Here are 11 crystals of three elements. The columns show formation energies. These are calculated values. The method is PBEsol, and the program is GPAW. The atomic mass column needs no calculation. The formula fixes it.

```
crystal	formation energy (eV/atom)	mean atomic mass (u)
Ge5SnPb4 (Imm2)	0.22	131
NbTeO (Cmmm)	-1.28	79
HfSiO4 (C2/c)	-2.92	45
AlBiO3 (P4mm)	-2.13	57
Si4GeC (Cm)	0.19	33
Ga5SbAs6 (Pmm2)	-0.14	77
AlIn5Sb6 (Cm)	-0.09	111
VAlC2 (P6_3mc)	0.19	25
CoPtB2 (Pmn2_1)	-0.21	69
ZrNb3N4 (I4/mmm)	-1.38	53
LaLu3S4 (Pm-3m)	-1.94	99
```

Sort the crystals by formation energy. The mean atomic mass then shows no clear order. 3 of the crystals contain oxygen. Their mean formation energy is −2.11 eV/atom. For the others it is −0.39 eV/atom.